# Minimum direct gaps of crystals that contain yttrium

Calculations with WC in GPAW gave the minimum direct gaps of 8 crystals that contain yttrium. The table below shows the results. Before the calculations, all structures were relaxed with r2SCAN. The column for mean atomic mass is taken from the formula of each crystal. It is not a calculated result.

```
crystal	structure	mean atomic mass (u)	minimum direct gap (eV)
YAl5N6	P-3m1	25.7	1.2
YAl3InN5	Imm2	35.5	1.5
LaYAl2O6	P-3m1	37.8	3.7
YAsO4	I4_1/a	38.0	4.0
LuYAl2O6	P-3m1	41.4	3.9
Y3AlInN5	Cm	47.9	1.6
Y2ScAu3O6	C2/m	75.8	2.3
Y2CdSe4	spinel	86.6	0.5
```

Of the crystals in the table, YAsO4 has the largest minimum direct gap, at 4.0 eV. Y2CdSe4 has the smallest, at 0.5 eV. These crystals show no clear trend in the minimum direct gap with the mean atomic mass. Averaged over the 4 crystals that contain oxygen, the minimum direct gap is 3.5 eV. Averaged over the others, it is 1.2 eV.